We calculated the band gaps of 8 crystals that contain hydrogen. The method was SCAN, and the program was GPAW 26.7.0. The results are in the table. We did not relax the structures here. That had been done earlier with PBEsol. Unlike the other columns, the mean atomic mass was not computed. It was derived from the formula.

\begin{tabular}{lrr}
\hline
crystal & mean atomic mass (u) & band gap (eV) \\
\hline
Cd2AsH (P4/mmm) & 75 & 0.00 \\
SnH (P4\_2/mmc) & 60 & 0.00 \\
SrGaSiH (P3m1) & 47 & 0.58 \\
Sr2HN (R-3m) & 48 & 2.08 \\
LiSrH3 (cubic perovskite) & 20 & 2.42 \\
CsRbMnH6 (F-43m) & 31 & 3.50 \\
AlH3 (Pnnm) & 8 & 3.72 \\
NaH (rock salt) & 12 & 4.36 \\
\hline
\end{tabular}

A larger band gap generally went with a lower mean atomic mass. This was a tendency, not a strict rule. The tendency failed for Sr2HN and SrGaSiH. Sr2HN had a larger band gap (2.08 eV against 0.58 eV). But its mean atomic mass of 48 u was higher than the 47 u of SrGaSiH.